Table: work function and mean nearest-neighbour distance of films with (10-10) faces

For 13 films with (10-10) faces, the work function and mean nearest-neighbour distance were calculated with PBE using SIESTA. The results are tabulated below.

```
crystal,crystal structure,film,work function (eV),mean nearest-neighbour distance (Å)
ZrN(10-10),NiAs type,11.0 Å,2.56,2.26
CuAuSn2(10-10),–,"7 Å, Sn at the surface",4.07,2.67
Ge3Sn3Cl2(10-10),–,"11 Å, H-capped, Cl at the surface",5.77,2.46
AuSn(10-10),NiAs type,15.3 Å,4.02,2.85
GaSe(10-10),NiAs type,13.3 Å,4.89,2.75
ZrHf(10-10),R-3m,6.3 Å,3.12,3.01
PtRh(10-10),R-3m,4.7 Å,5.24,2.60
Ta2GaC(10-10),–,"8 Å, Ga at the surface",3.91,2.29
IrRu4(10-10),–,"12 Å, Ir at the surface",4.95,2.64
NiAuSn2(10-10),P-3m1,10.8 Å,4.15,2.64
AlCu3Sn2(10-10),–,"11 Å, Al at the surface",4.13,2.54
Pt3SnPb2(10-10),–,"11 Å, Sn at the surface",4.24,2.80
PtPb(10-10),–,"11 Å, Pb at the surface",3.80,2.81
```

The mean nearest-neighbour distance and the work function did not follow each other in any clear way here. The work function ranged from 2.56 eV for ZrN(10-10) up to 5.77 eV for Ge3Sn3Cl2(10-10).